Results for films with (001) faces: mean nearest-neighbour distance and surface energy

We ran EAM calculations in LAMMPS for 10 films with (001) faces, and the table shows the resulting mean nearest-neighbour distance and surface energy.

\begin{tabular}{lrrrr}
\hline
crystal & crystal structure & film & mean nearest-neighbour distance (Å) & surface energy (J/m²) \\
\hline
TiCu(001) & P4/nmm & 11.9 Å & 2.60 & 1.806 \\
Zr2Cu(001) & I4/mmm & 22.1 Å & 2.81 & 1.304 \\
Ag2Pt3(001) & C2/m & 4.5 Å & 2.70 & 1.531 \\
AlCu5(001) & P2/m & 12.6 Å & 2.55 & 1.298 \\
FeCo2(001) & I4/mmm & 10.6 Å & 2.48 & 2.000 \\
TaW2(001) & Fmmm & 6.7 Å & 2.77 & 2.524 \\
Ta(001) & bcc & 16.4 Å & 2.85 & 2.034 \\
Ti2AlCu(001) & P2\_1/m & 22.5 Å & 2.66 & 1.616 \\
Cu6Ag(001) & C2/m & 17.2 Å & 2.54 & 1.650 \\
Au8Pt(001) & I4/mmm & 4.1 Å & 2.69 & 1.117 \\
\hline
\end{tabular}

The largest mean nearest-neighbour distance in this set belongs to Ta(001) (2.85 Å). The smallest belongs to FeCo2(001) (2.48 Å). The mean nearest-neighbour distance does not follow the surface energy in any obvious pattern within this set.